### Crystals that contain caesium: volume per atom, density and band gap

For 10 crystals that contain caesium I calculated the volume per atom, density and band gap with PBE+D3, running the calculations in CP2K 2026.2. The table lists the results. The column with the mean atomic mass comes from the formulas, not from the calculations. Not every crystal here is known to be makeable. The calculations do not settle this, and some of the structures exist only on paper.

| crystal | volume per atom (Å³) | density (g/cm³) | mean atomic mass (u) | band gap (eV) |
|---|---|---|---|---|
| Cs2GeSnBrCl5 (Pmmm) | 33.4 | 3.56 | 71.43 | 0.64 |
| CsO2 (I4/mmm) | 25.0 | 3.65 | 54.97 | 0.00 |
| Cs2ClF (R-3m) | 36.0 | 3.69 | 80.07 | 4.83 |
| Cs2IBr (P4/mmm) | 47.3 | 4.15 | 118.16 | 3.48 |
| CsPbBrCl2 (P4/mmm) | 38.9 | 4.19 | 98.18 | 1.67 |
| CsLaS2 (R-3m) | 32.7 | 4.26 | 83.98 | 2.42 |
| Cs2NaBiI6 (I4/mmm) | 47.5 | 4.40 | 125.92 | 1.91 |
| Cs2SnI6 (Fm-3m) | 47.4 | 4.46 | 127.33 | 0.00 |
| CsPbIBr2 (P4/mmm) | 45.2 | 4.61 | 125.36 | 1.36 |
| CsPbF3 (cubic perovskite) | 23.2 | 5.68 | 79.42 | 2.86 |

The density and the band gap appear unrelated in this set of crystals. With density values of 3.65 g/cm³ and 3.69 g/cm³, CsO2 and Cs2ClF are almost alike in this respect. Their band gap values, 0.00 eV and 4.83 eV, are not.